## Overview of Fermi velocity and density of states near the Fermi level for crystals of the CsCl type

Below are 11 crystals of the CsCl type with their Fermi velocity and density of states near the Fermi level, as calculated in FLEUR MaX-R8.1 with WC. All geometries were relaxed with PBEsol beforehand. Keep in mind that the mean atomic mass is worked out from the formula alone.

```
crystal  mean Fermi velocity (×10⁵ m/s)  mean atomic mass (u)  DOS within 0.2 eV of the Fermi level (states/eV per atom)
NbCu                               4.14                    78                                                      0.661
CoSn                               2.38                    89                                                      1.010
TiOs                               7.83                   119                                                      0.195
AuW                                3.75                   190                                                      1.268
YHg                                3.22                   145                                                      1.169
BaCd                               6.33                   125                                                      0.708
HfRu                               6.72                   140                                                      0.227
LuZn                               4.04                   120                                                      0.856
ZrNi                               4.45                    75                                                      1.119
YAg                                5.48                    98                                                      0.646
BeAu                              13.19                   103                                                      0.233
```

The Fermi velocity ranges from 2.38 ×10⁵ m/s for CoSn up to 13.19 ×10⁵ m/s for BeAu. There is a rough trend that the Fermi velocity is lower where the density of states near the Fermi level is higher. The trend breaks for AuW and CoSn. AuW has a density of states near the Fermi level of 1.268 states/eV per atom and CoSn one of 1.010 states/eV per atom, yet the Fermi velocity is 3.75 ×10⁵ m/s for AuW and 2.38 ×10⁵ m/s for CoSn, so higher for AuW.